**Calculated formation energy and lattice parameter b for crystals of space group I2_12_12_1**

Calculated values of formation energy and lattice parameter b are given for 7 crystals of space group I2_12_12_1. The calculations used LDA in SIESTA.

| crystal | formation energy (eV/atom) | b (Å) |
|---|---|---|
| In4As3P | -0.2242 | 6.0107 |
| ZnGeAsP | -0.0998 | 5.5438 |
| CdSnAsP | -0.0592 | 5.9847 |
| InAg5AuSn | -0.0539 | 5.8382 |
| ZnSiSbAs | 0.0361 | 5.8336 |
| CdSiSbAs | 0.0413 | 6.1122 |
| ZnPbAsP | 0.0748 | 5.8116 |

The formation energy of ZnPbAsP is the highest in the table, at 0.0748 eV/atom, and that of In4As3P the lowest, at -0.2242 eV/atom. No clear link between the lattice parameter b and the formation energy appears in these data.